Minimum direct gap and volume per atom of crystals that contain titanium

The table below lists the minimum direct gap and volume per atom of 13 crystals that contain titanium, as calculated with PBE in ABINIT. The mean atomic mass is included for reference. It is derived from the formula, not from the calculations.

```
crystal,structure,minimum direct gap (eV),volume per atom (Å³),mean atomic mass (u)
TiSiO4,Pmma,3.41,20.73,23
TiO2,Fd-3m,3.30,24.63,27
TiO2,Pnma,3.20,16.95,27
Zr2TiSiO8,Cmm2,2.21,11.10,32
BaTiAl2O6,I-42m,1.81,10.87,34
ZrTiO4,P-4m2,2.46,10.83,34
SrTiN2,P4/nmm,0.84,14.69,41
SrTi2PbO6,P4mm,2.51,12.59,49
Sr2HfTiO6,Amm2,3.25,13.41,50
TiPbSO2,P4/mmm,0.32,15.70,64
ZrTiPb2O6,Pmm2,2.44,14.39,65
ZrTiPb2O6,P4/mmm,1.74,13.64,65
Zr2HfTiSe8,I-42m,0.28,23.98,87
```

The largest volume per atom is found for TiO2 (Fd-3m) and the smallest for ZrTiO4. No clear connection between the minimum direct gap and the volume per atom can be seen among these crystals. TiO2 (Fd-3m) (minimum direct gap 3.30 eV, volume per atom 24.63 Å³) and Sr2HfTiO6 (minimum direct gap 3.25 eV, volume per atom 13.41 Å³) agree closely in the first property and differ clearly in the second.

PBE usually gives volumes slightly larger than measured, and hence densities that are slightly too low.